We consider here 11 crystals of space group P4mm, whose formation energy and maximum zone-centre phonon frequency without LO shift were computed with rev-vdW-DF2 in VASP 6.6.1 and are listed in the table that follows.

```
crystal    formation energy (eV/atom)  max. phonon at Γ, no LO shift (cm⁻¹)
Hf2Si2SeS                      -1.143                                 338.8
MgSnO2                         -1.968                                 599.2
Al2TlSbC                        0.286                                 635.0
SrSnO2                         -2.125                                 362.7
BeSnS2                         -0.367                                 283.6
GePbO2                         -1.226                                 428.8
CdSnS2                         -0.370                                 283.1
CdPbO2                         -1.029                                 464.4
ZnSnSe2                        -0.246                                 190.4
Al2TlAsC                        0.116                                 583.3
Fe2SeS                         -0.457                                 407.2
```

No evident connection between the maximum zone-centre phonon frequency without LO shift and the formation energy emerges from these values. No crystal in the table exceeds Al2TlSbC in formation energy (0.286 eV/atom), and none falls below SrSnO2 (-2.125 eV/atom).